Table of formation energies for crystals that contain palladium

Calculated values only: formation energies of 21 crystals that contain palladium, obtained with CP2K at the PBEsol level. The column for mean atomic mass is taken from the formula of each crystal.

```
crystal      structure  formation energy (eV/atom)  mean atomic mass (u)
Mg2ZnPd         P4/mmm                     −0.3840                  55.1
CoPdSi2           P2_1                     −0.4485                  55.4
Ni3Pd3Si2Ge        P-6                     −0.5868                  69.3
FeCo2Pd           C2/m                      0.1509                  70.0
NiPd2RuSi2        P3m1                     −0.4374                  71.5
Al3Pd5            Cmmm                     −0.7832                  76.6
Pd2SiGe           Pmma                     −0.4535                  78.4
Pd2SiGe         Pmc2_1                     −0.5311                  78.4
LiMgHgPd         F-43m                     −0.4710                  84.6
LiPd2Sn        Heusler                     −0.5673                  84.6
PdAs2             Pa-3                     −0.3331                  85.4
NiPd2IrSi2        P3m1                     −0.4935                  86.7
PdPtSi2             Pm                     −0.6664                  89.4
In2Ni2Pd          P3m1                     −0.1676                  90.7
ScInPd2        Heusler                     −0.8809                  93.2
TiPd2Sn        Heusler                     −0.5760                  94.9
PdPtAs4         P2_1/c                     −0.4194                 100.2
ZnIn2Pd           Pmm2                     −0.1678                 100.4
YCdPd            P-62m                     −0.7066                 102.6
LaPdSn           P-62m                     −0.9071                 121.3
Au2PdSn3         P-3m1                     −0.2425                 142.7
```

Between LaPdSn (−0.9071 eV/atom) and FeCo2Pd (0.1509 eV/atom) lies the whole spread of formation energy in this table. Within this set, the mean atomic mass cannot be read off from the formation energy.

Calculations of this kind do not show whether all of these crystals can be made. Some exist only on paper.